Comparing effective electron mass and band gap across crystals of four elements

We used Quantum ESPRESSO with PBE to calculate the effective electron mass and band gap of 8 crystals of four elements. The table shows what came out. We did not relax the structures in this step. They had already been relaxed with LDA. The mean atomic mass column is simply worked out from each formula. With PBE, calculated band gaps tend to come out smaller than the measured values.

| crystal | structure | mean atomic mass (u) | electron mass (mₑ) | band gap (eV) |
|---|---|---|---|---|
| ScTaGe2O6 | Fm-3m | 46.7 | 0.3 | 1.781 |
| ScAl2InN4 | Pmmm | 33.7 | 0.3 | 2.053 |
| YScGaN3 | P3m1 | 40.9 | 0.4 | 0.771 |
| Rb2TeBr3Cl3 | Fmm2 | 71.6 | 0.4 | 1.852 |
| SrLi2GeS4 | I-42m | 37.8 | 0.4 | 2.072 |
| Sc2AlInN4 | P2/m | 36.0 | 0.5 | 1.436 |
| ZrHfNi2Sn2 | R3m | 104.1 | 0.5 | 0.469 |
| CsKH2F4 | I422 | 31.3 | 0.5 | 6.731 |

CsKH2F4 comes out with the largest band gap in the table, 6.731 eV, while ZrHfNi2Sn2 has the smallest, 0.469 eV. In general, the mean atomic mass goes down as the band gap goes up, although not in every case. This does not hold for Rb2TeBr3Cl3 and YScGaN3, though: the band gap of Rb2TeBr3Cl3 is larger (1.852 eV compared with 0.771 eV), yet its mean atomic mass is higher than that of YScGaN3 (71.6 u compared with 40.9 u).